## Table of mean nearest-neighbour distance, band gap and electron affinity for films with (11-20) faces that contain sulfur

The table below lists the mean nearest-neighbour distance, band gap and electron affinity of 15 films with (11-20) faces that contain sulfur, calculated with PBE in the unnamed code.

| crystal | crystal structure | film | mean nearest-neighbour distance (Å) | band gap (eV) | electron affinity (eV) |
|---|---|---|---|---|---|
| Mg2Zn8Te5S5(11-20) | – | 8 Å, Te at the surface | 2.40 | 2.3 | 3.30 |
| Pb4TeSeS2(11-20) | R3m | 8.8 Å | 2.83 | 1.3 | 3.46 |
| Pb4SeS3(11-20) | R-3m | 8.6 Å | 2.77 | 1.3 | 3.33 |
| MgZn4S5(11-20) | R3m | 7.8 Å | 2.31 | 2.6 | 3.53 |
| CdHgS2(11-20) | P3m1 | 8.4 Å | 2.51 | 1.3 | 4.60 |
| Sn2SeS(11-20) | R-3m | 8.4 Å | 2.70 | 0.9 | 3.67 |
| MgS2(11-20) | R-3m | 4.0 Å | 2.22 | 1.7 | 4.03 |
| Zn3Cd2Te2S3(11-20) | R3m | 8.4 Å | 2.46 | 1.5 | 3.91 |
| Zn6Cd2S7O(11-20) | – | 8 Å, O at the surface | 2.23 | 1.9 | 4.02 |
| CdS(11-20) | wurtzite | 8.4 Å | 2.50 | 1.8 | 4.29 |
| Zn3CdS4(11-20) | P3m1 | 9.8 Å | 2.34 | 2.2 | 3.96 |
| Zn2Hg2TeSe2S(11-20) | R3m | 6.4 Å | 2.48 | 1.1 | 4.37 |
| Cd4SeS3(11-20) | P3m1 | 10.6 Å | 2.54 | 1.6 | 4.37 |
| Be3CdTe2S2(11-20) | R3m | 9.8 Å | 2.25 | 1.8 | 3.54 |
| CdPbSeS(11-20) | R3m | 6.3 Å | 2.58 | 1.7 | 3.72 |

The largest band gap in the table is found for MgZn4S5(11-20) (2.6 eV), and the smallest band gap for Sn2SeS(11-20) (0.9 eV). Mean nearest-neighbour distance and band gap run roughly against each other: the crystals with a larger mean nearest-neighbour distance mostly have a smaller band gap. Exceptions exist, such as Mg2Zn8Te5S5(11-20) compared with MgS2(11-20). The mean nearest-neighbour distance of Mg2Zn8Te5S5(11-20) (2.40 Å) is larger than that of MgS2(11-20) (2.22 Å), but its band gap (2.3 eV) is larger than 1.7 eV. This is also observed for CdPbSeS(11-20) and Zn2Hg2TeSe2S(11-20). Here, CdPbSeS(11-20) is found to have the larger mean nearest-neighbour distance of the two (2.58 Å, against 2.48 Å for Zn2Hg2TeSe2S(11-20)), but a band gap of 1.7 eV, which is larger than the 1.1 eV of Zn2Hg2TeSe2S(11-20).